For 16 crystals of four elements we calculated the minimum optical phonon frequency and shear modulus with PET-MAD-S 1.6 in UPET 0.3.1, and the results are gathered in the table below.

| crystal | structure | min. optical phonon at Γ (cm⁻¹) | shear modulus (GPa) |
|---|---|---|---|
| TaNb3As2N2 | Cm | 135.4 | 139.65 |
| Ta2Nb2Mo2C3 | C2/m | 115.1 | 100.14 |
| VW3Si6Ge2 | Cm | 106.4 | 160.70 |
| WSiGe4O8 | P2/m | 91.9 | 34.96 |
| Y6ScInN8 | P2/m | 91.5 | 109.82 |
| HfW2MoN4 | P3m1 | 89.3 | 184.88 |
| TiTlCuN2 | P-4m2 | 66.2 | 32.02 |
| Hf3Mo3C2N4 | P3m1 | 64.5 | 160.87 |
| HfTaAlC | P-3m1 | 61.6 | 118.02 |
| LaYPt4Si4 | P4mm | 60.7 | 40.89 |
| Al2InAsP4 | P3m1 | 53.8 | 27.67 |
| Ga2In2Sb3As | Pmm2 | 45.6 | 25.43 |
| KCuAgI3 | Pmm2 | 25.8 | 7.30 |
| MgCd2HgS4 | Amm2 | 25.3 | 15.50 |
| Cd5Hg3SeS7 | P3m1 | 14.9 | 13.87 |
| AlSbP2Br2 | P2/m | −81.8 | 23.94 |

Of all the crystals in the table, HfW2MoN4 has the highest shear modulus at 184.88 GPa, while KCuAgI3 has the lowest at 7.30 GPa. Crystals with a higher shear modulus mostly have a higher minimum optical phonon frequency as well, although the trend is not strict. The tendency does not hold for Hf3Mo3C2N4 and Ta2Nb2Mo2C3. Although the shear modulus of Hf3Mo3C2N4 is higher (160.87 GPa against 100.14 GPa), its minimum optical phonon frequency is lower than that of Ta2Nb2Mo2C3 (64.5 cm⁻¹ against 115.1 cm⁻¹). For the 3 crystals that contain hafnium, the shear modulus averages 154.59 GPa, whereas the other crystals come to 56.30 GPa on average.

Imaginary phonon frequencies appear in the table as negative numbers, and wherever one of them turns up, the structure is not stable in this form.